Mean nearest-neighbour distance, density and minimum direct gap of crystals of space group Cmmm: calculated values

Calculations with AM05 in VASP 6.6.1 provided the mean nearest-neighbour distance, density and minimum direct gap of the 9 crystals of space group Cmmm collected in the following table. Of the quantities listed, the mean atomic mass alone is taken from the formula and not from the calculations.

| crystal | mean atomic mass (u) | mean nearest-neighbour distance (Å) | density (g/cm³) | minimum direct gap (eV) |
|---|---|---|---|---|
| TiSiGe2O8 | 29.1 | 1.8451 | 5.158 | 1.7 |
| ZrSiGe2O8 | 32.7 | 1.8709 | 5.470 | 2.1 |
| ScNbO4 | 33.6 | 2.0090 | 4.659 | 2.0 |
| SiGe2SnO8 | 35.0 | 1.8646 | 5.946 | 1.7 |
| Sc2AlInN4 | 36.0 | 2.1642 | 5.506 | 0.8 |
| HfSiGe2O8 | 40.0 | 1.8686 | 6.748 | 2.2 |
| Sc2GaInN4 | 41.3 | 2.1867 | 6.144 | 0.7 |
| YSc2InN4 | 43.7 | 2.2987 | 5.872 | 0.7 |
| HfSiO4 | 45.1 | 1.8483 | 7.412 | 1.8 |

The density ranges from 4.659 g/cm³ for ScNbO4 to 7.412 g/cm³ for HfSiO4. In general, the density tends to be higher where the mean atomic mass is higher. One deviation concerns YSc2InN4 and HfSiGe2O8. The mean atomic mass is higher for YSc2InN4, at 43.7 u against 40.0 u, but the density of YSc2InN4, 5.872 g/cm³, is lower than that of HfSiGe2O8, 6.748 g/cm³. That YSc2InN4 is less dense than HfSiGe2O8 while having the heavier atoms is explained by the space they occupy: 12.360 Å³ per atom in YSc2InN4 and 9.840 Å³ in HfSiGe2O8. Density depends only on mean atomic mass and volume per atom, and here the volume prevails. Descending one group of the periodic table in a single element gives the series TiSiGe2O8 5.158 g/cm³, ZrSiGe2O8 5.470 g/cm³, HfSiGe2O8 6.748 g/cm³, along which the density increases throughout. Computations of this nature leave open whether every one of these crystals can be produced, and a number of them remain theoretical.